# Crystals of space group P-3m1 and their net spin moments per atom

We have now calculated the net spin moments per atom for 17 crystals of space group P-3m1, using HSEsol in VASP 6.6.1, and the results are collected in the table. For the geometry, we relied on structures relaxed earlier with PBEsol. The mean atomic mass in the table follows from the formula alone, so no calculation was needed for it.

```
crystal	net moment per atom (μB)	mean atomic mass (u)
NbCrSi4N6	0.394	28.4
LiCrS2	0.750	30.8
NaCrS2	0.750	34.8
Ti4NbCrN6	0.159	35.0
Zr4NbCrN6	0.190	49.5
NbCrRu4N6	0.083	52.8
CrAgS2	0.750	56.0
Pr2SO2	0.800	69.2
Gd2O3	2.800	72.5
Pr2SeO2	0.800	78.6
Eu3SO2	3.500	86.7
Pr2TeO2	0.800	88.3
MnCrTe2	2.131	90.5
Mn2ZnTe3	1.590	93.0
MnCdTe2	1.246	105.6
CrPtTe2	0.925	125.6
MnHgTe2	0.778	127.7
```

The net spin moment per atom is largest for Eu3SO2 and smallest for NbCrRu4N6, with values of 3.500 μB and 0.083 μB. On the whole, the mean atomic mass follows the net spin moment per atom upward, although some crystals may not fit the trend.

Gd2O3 and MnHgTe2 go against this. The net spin moment per atom of Gd2O3 is larger (2.800 μB versus 0.778 μB), but its mean atomic mass, 72.5 u, is lower than the 127.7 u of MnHgTe2. The mean net spin moment per atom is 0.207 μB among the 4 crystals that contain niobium and 1.355 μB among those that don't.